## Calculated mean nearest-neighbour distance and minimum optical phonon frequency for crystals that contain silver

For 7 crystals that contain silver, the mean nearest-neighbour distance and minimum optical phonon frequency were calculated with HSE06 using the unnamed code. The results are collected in the following table.

\begin{tabular}{lrrr}
\hline
crystal & structure & mean nearest-neighbour distance (Å) & min. optical phonon at Γ (cm⁻¹) \\
\hline
Al2Ag2SeS3 & C2 & 2.3546 & 36.92 \\
LiAl2AgSe4 & I-4 & 2.4518 & 50.74 \\
Cu5Ag & P4/mmm & 2.5652 & 78.22 \\
SrCuAgGe2 & I-4m2 & 2.6963 & 61.52 \\
AgPd2Sn & P4/mmm & 2.7971 & 68.27 \\
Zr3Ag & I4/mmm & 3.0440 & 67.05 \\
In5Ag & P4/mmm & 3.1786 & 15.45 \\
\hline
\end{tabular}

The largest mean nearest-neighbour distance in the table belongs to In5Ag (3.1786 Å), whereas the smallest mean nearest-neighbour distance is found for Al2Ag2SeS3 (2.3546 Å). Knowledge of the mean nearest-neighbour distance of a crystal in this table gives little indication of its minimum optical phonon frequency.